Calculated ionisation energy, electron affinity and minimum direct gap for films that contain phosphorus

For 11 films that contain phosphorus, the ionisation energy, electron affinity and minimum direct gap given below were calculated with HSE06@PBE using GPAW 26.7.0. A relaxation with PBEsol preceded these calculations and fixed the structures.

| crystal | crystal structure | film | ionisation energy (eV) | electron affinity (eV) | minimum direct gap (eV) |
|---|---|---|---|---|---|
| LiZnPS4(100) | I-4 | 11.4 Å | 7.0 | 3.2 | 3.91 |
| ZnGaPS(11-20) | R3m | 3.8 Å | 6.5 | 3.0 | 3.55 |
| GaAlP2(11-20) | R3m | 7.7 Å | 6.0 | 4.0 | 2.43 |
| Cd2PI(11-20) | R3m | 6.5 Å | 5.9 | 3.5 | 2.36 |
| Al3In2AsP4(100) | Imm2 | 8.0 Å | 6.0 | 3.9 | 2.05 |
| Ga4InAs2P3(010) | Cm | 7.9 Å | 5.6 | 3.8 | 2.04 |
| In2AsP(11-20) | P3m1 | 8.4 Å | 5.6 | 3.7 | 1.89 |
| Al2GaP3(11-20) | P3m1 | 9.7 Å | 6.1 | 4.4 | 1.89 |
| AlIn4As2P3(010) | Cm | 6.2 Å | 5.6 | 4.5 | 1.29 |
| Hg2P3Cl(001) | C2/c | 11.2 Å | 5.4 | 4.9 | 0.63 |
| MgCd2AsP(11-20) | P3m1 | 6.3 Å | 5.3 | 4.7 | 0.58 |

The minimum direct gap and the electron affinity tend to move in opposite directions: a larger minimum direct gap usually means a smaller electron affinity. GaAlP2(11-20) and In2AsP(11-20) go against this tendency: GaAlP2(11-20) has the larger minimum direct gap (2.43 eV against 1.89 eV), yet its electron affinity, 4.0 eV, is larger than that of In2AsP(11-20), 3.7 eV. Hg2P3Cl(001) has the largest electron affinity in the table, 4.9 eV, and ZnGaPS(11-20) the smallest, 3.0 eV.